I ran 9 crystals of three elements through VASP at the PBE+D3(BJ) level. The table gives their formation energy and mean nearest-neighbour distance.

```
crystal  structure  formation energy (eV/atom)  mean nearest-neighbour distance (Å)
TiPb2S6      P-3m1                       −0.46                                2.600
TaSeS        P-3m1                       −0.99                                2.509
W2Te3Se      P-3m1                       −0.17                                2.665
MoTeS           Cm                       −0.61                                2.502
Hg2TeO3       Pma2                       −0.64                                2.013
Sn3PbO4       Pmm2                       −1.32                                2.237
SbAsSe3       Pnma                       −0.18                                2.574
ScSbS3        C2/m                       −1.08                                2.554
CrSiTe3        R-3                       −0.19                                2.521
```

Crystals with a higher formation energy mostly have a larger mean nearest-neighbour distance as well. It's a tendency, not a rule. Compare MoTeS with ScSbS3. MoTeS has a higher formation energy (−0.61 eV/atom against −1.08 eV/atom). Its mean nearest-neighbour distance, though, is smaller: 2.502 Å against 2.554 Å. W2Te3Se has the largest mean nearest-neighbour distance, at 2.665 Å. Hg2TeO3 has the smallest, at 2.013 Å.